### Density and volume per atom for crystals that contain germanium

The table holds calculated density and volume per atom. It covers 9 crystals that contain germanium. The method is PBE, and the program is the unnamed code. Mean atomic masses were not calculated by the method. They are taken from the formula.

| crystal | structure | density (g/cm³) | mean atomic mass (u) | volume per atom (Å³) |
|---|---|---|---|---|
| K2Ge | P6/mmm | 2.5 | 50.3 | 33.7 |
| Si6Ge | I4/mmm | 3.3 | 34.4 | 17.5 |
| Si2Ge | P-6m2 | 4.4 | 42.9 | 16.2 |
| In2Ge | P6/mmm | 6.7 | 100.8 | 25.0 |
| Ge3Sn2 | P6/mmm | 4.4 | 91.1 | 34.6 |
| Si6Ge | Cmmm | 3.5 | 34.4 | 16.4 |
| Ge6N | F-43m | 4.1 | 64.3 | 26.0 |
| Ga2GeO2 | P-6m2 | 4.8 | 48.8 | 16.8 |
| Si3GeC4 | P-43m | 3.9 | 25.6 | 10.9 |

The mean atomic masses mostly follow the volumes per atom. A crystal with a larger volume per atom usually has a higher mean atomic mass. K2Ge and In2Ge are one exception to this. The volume per atom of K2Ge is larger (33.7 Å³ against 25.0 Å³). Its mean atomic mass is lower (50.3 u against 100.8 u). The volume per atom ranges from 10.9 Å³ for Si3GeC4 to 34.6 Å³ for Ge3Sn2.